Using GPAW with PBEsol, we obtained the band gaps of 8 crystals of space group Cmcm that contain bismuth, listed in the table below. The mean atomic mass column is computed from the chemical formula alone.

\begin{tabular}{lrr}
\hline
crystal & band gap (eV) & mean atomic mass (u) \\
\hline
SrBi & 0.0 & 148 \\
MgBi2 & 0.0 & 147 \\
AgBi2 & 0.0 & 175 \\
LiBi2 & 0.0 & 142 \\
SrBiIO2 & 2.8 & 91 \\
SrBiBrO2 & 3.1 & 82 \\
BaBiClO2 & 3.2 & 83 \\
SrBiClO2 & 3.3 & 73 \\
\hline
\end{tabular}

The band gap and the mean atomic mass tend to move in opposite directions. Where the band gap is larger, the mean atomic mass is mostly lower. Compare BaBiClO2 and SrBiBrO2: the band gap is 3.2 eV for BaBiClO2 and 3.1 eV for SrBiBrO2, while the mean atomic mass is 83 u and 82 u. Against the tendency, the mean atomic mass of BaBiClO2 is higher. The 4 crystals that contain oxygen have a mean band gap of 3.1 eV, the others one of 0.0 eV. The band gap decreases throughout the series SrBiClO2 3.3 eV, SrBiBrO2 3.1 eV, SrBiIO2 2.8 eV, in which only one element changes down a group.